The maximum zone-centre phonon frequency without LO shift, Debye temperature, product of resistivity and mean free path and shear modulus of 11 crystals of space group P4/mmm are collected here. Each value is the result of a calculation with PBEsol in VASP.

| crystal | max. phonon at Γ, no LO shift (cm⁻¹) | elastic Debye temperature (K) | resistivity × mean free path (×10⁻¹⁶ Ω m²) | shear modulus (GPa) |
|---|---|---|---|---|
| TiIr2W | 267.7 | 365.6 | 7.28 | 125.68 |
| AlRu2Mo3 | 341.8 | 470.6 | 7.72 | 117.63 |
| AlNi | 303.6 | 528.8 | 7.26 | 79.12 |
| Al3NiAg2 | 341.2 | 337.6 | 14.13 | 41.03 |
| Sc3AlCu2 | 290.6 | 404.0 | 13.78 | 45.74 |
| InNiAu2 | 174.9 | 204.2 | 9.03 | 34.28 |
| AlMo3 | 347.1 | 405.5 | 9.07 | 77.57 |
| NbMo2 | 261.9 | 422.6 | 7.18 | 100.56 |
| SrAgO2 | 564.8 | 389.4 | 21.24 | 53.23 |
| InPt2Ir | 198.9 | 303.8 | 8.36 | 95.83 |
| FePd | 250.3 | 416.9 | 7.99 | 90.78 |

As a rule here, the shear modulus is lower in crystals whose product of resistivity and mean free path is larger. Compare SrAgO2 with InNiAu2. With 21.24 ×10⁻¹⁶ Ω m² against 9.03 ×10⁻¹⁶ Ω m², SrAgO2 has the larger product of resistivity and mean free path. Its shear modulus, however, is higher, at 53.23 GPa against 34.28 GPa. The product of resistivity and mean free path is largest for SrAgO2, at 21.24 ×10⁻¹⁶ Ω m², and smallest for NbMo2, at 7.18 ×10⁻¹⁶ Ω m².